Table of density of states near the Fermi level and work function: films that contain antimony

The table below lists the density of states near the Fermi level and work function of 7 films that contain antimony, calculated at the r2SCAN+SOC level with the unnamed plane-wave code. Relaxed structures from PBEsol served as the starting point for these calculations.

| crystal | crystal structure | film | DOS within 0.2 eV of the Fermi level (states/eV per atom) | work function (eV) |
|---|---|---|---|---|
| Ga2Pd4BiSb(100) | – | 7 Å, Bi at the surface | 0.41 | 4.341 |
| CuAuSb(010) | Pmm2 | 10.5 Å | 0.34 | 4.828 |
| Sn3Pb2Sb5(100) | – | 15 Å, Pb at the surface | 0.40 | 4.122 |
| InSb(100) | I-4m2 | 14.5 Å | 0.44 | 4.347 |
| ZnSiSb2(11-20) | R3m | 10.7 Å | 0.19 | 4.634 |
| AuSn2Sb2(100) | Aea2 | 13.1 Å | 0.33 | 4.282 |
| GaPd2Sb(100) | – | 7 Å, Sb at the surface | 0.42 | 4.641 |

For this set of crystals, knowing the work function gives little guide to the density of states near the Fermi level. Although the work function of ZnSiSb2(11-20) (4.634 eV) is close to that of GaPd2Sb(100) (4.641 eV), their densities of states near the Fermi level differ markedly: 0.19 states/eV per atom against 0.42 states/eV per atom. CuAuSb(010) shows the largest work function in the table, at 4.828 eV, whilst Sn3Pb2Sb5(100) shows the smallest, at 4.122 eV.